# Formation energy, density of states near the Fermi level and mean nearest-neighbour distance across crystals of space group Pmmm

Calculations with r2SCAN, run in VASP, supply the formation energy, density of states near the Fermi level and mean nearest-neighbour distance of the 12 crystals of space group Pmmm in the table.

| crystal | formation energy (eV/atom) | DOS within 0.2 eV of the Fermi level (states/eV per atom) | mean nearest-neighbour distance (Å) |
|---|---|---|---|
| Cd4TeSeS2 | −0.557 | 0.085 | 2.8011 |
| Ta3Nb5 | −0.001 | 1.385 | 2.8464 |
| HfTi2MoSi4 | −0.372 | 0.522 | 2.5849 |
| Cr3GaB4 | −0.244 | 0.467 | 1.9527 |
| TiVSi2 | −0.412 | 0.646 | 2.5484 |
| MgZnSn2O4 | −1.297 | 0.272 | 2.1073 |
| InNiCuPd | −0.220 | 0.306 | 2.6622 |
| TiTaW6 | −0.065 | 0.505 | 2.7470 |
| HfTi2VSi4 | −0.416 | 0.545 | 2.5700 |
| Mg2Co3Ni3C2 | −0.060 | 0.522 | 2.0238 |
| Ti2VMoSi4 | −0.369 | 0.550 | 2.5182 |
| CdGeB4 | 0.591 | 0.211 | 2.0686 |

The density of states near the Fermi level varies from crystal to crystal without any evident link to the formation energy. MgZnSn2O4 has the lowest formation energy of the set and CdGeB4 the highest, with −1.297 eV/atom and 0.591 eV/atom.